The table lists the net spin moments per atom of 9 crystals of space group R-3m, calculated with vdW-DF-C09 in SIESTA. All structures had been relaxed with PBEsol prior to the calculations. Mean atomic mass is taken from the formula, not from the calculations. Calculations of this kind say nothing about synthesis. Some of the crystals listed exist only on paper.

```
crystal	mean atomic mass (u)	net moment per atom (μB)
Li4Fe3CoSe8	55.37	0.187
CoCu	61.24	0.736
In2Fe3	79.43	1.170
Li4Fe3CoS8	31.92	0.186
MnW3	151.61	0.300
Li4Fe3CoO8	23.89	0.768
FeW3	151.84	0.541
InFe2O4	41.50	1.282
RbKCr2O3	39.51	0.961
```

Li4Fe3CoS8 sits at the bottom in net spin moment per atom with 0.186 μB. InFe2O4 sits at the top with 1.282 μB. Sorting by the mean atomic mass gives no recognizable order in the net spin moment per atom.